Calculated density, estimated Vickers hardness and elastic constant C33 of crystals of space group R3

Below are 11 crystals of space group R3. For each, density, estimated Vickers hardness and elastic constant C33 were calculated with GFN1-xTB, using tblite.

```
crystal      density (g/cm³)  estimated Vickers hardness (GPa)  C33 (GPa)
AlGa7Sb2As6            5.525                              4.55        106
Ga5InAs6               5.230                              4.12        120
In7As6P                5.466                              2.05         79
In8AsP7                5.278                              4.01        119
Si6Ge7Sn               3.992                              5.61        138
Ge7Sn5                 5.643                              3.52        134
Al5InAsP5              2.987                              4.84        136
Si5SnC6                3.960                             17.98        436
Ge7C5                  5.421                             11.05        289
Al8AsP7                2.663                              5.43        114
AlGa5As6               4.834                              4.41        117
```

Si5SnC6 has the highest estimated Vickers hardness in the table, 17.98 GPa. The lowest estimated Vickers hardness belongs to In7As6P, with 2.05 GPa. Crystals with a higher elastic constant C33 mostly have a higher estimated Vickers hardness as well. Compare Ge7Sn5 and AlGa7Sb2As6. For Ge7Sn5, the elastic constant C33 is 134 GPa, for AlGa7Sb2As6 it is 106 GPa. So the elastic constant C33 of Ge7Sn5 is higher. But the estimated Vickers hardness of Ge7Sn5, 3.52 GPa, is lower than that of AlGa7Sb2As6, 4.55 GPa. Of the crystals in the table, 7 contain arsenic. Mean estimated Vickers hardness of this group: 4.20 GPa. Mean estimated Vickers hardness of the others: 9.54 GPa.